# Results for crystals of space group Fmm2 that contain tin: formation energies

The formation energies of 9 crystals of space group Fmm2 that contain tin were computed at the PBE level with CP2K. The table below collects the results. The mean atomic mass followed from the formula and was not part of the calculated results.

| crystal | mean atomic mass (u) | formation energy (eV/atom) |
|---|---|---|
| ZrSn3O8 | 47.9 | −1.64 |
| Li5CdAg6Sn4 | 79.3 | −0.20 |
| W5Si9Sn | 86.0 | −0.15 |
| LiCd5Ag6Sn4 | 105.7 | −0.01 |
| Si2GeSn | 61.9 | 0.20 |
| Si3Sn | 50.7 | 0.21 |
| Si2Ge3Sn2C | 65.4 | 0.27 |
| Si2GeSn2C3 | 50.3 | 0.52 |
| W3GeSn5 | 135.3 | 0.53 |

No clear relation between mean atomic mass and formation energy was seen in this table.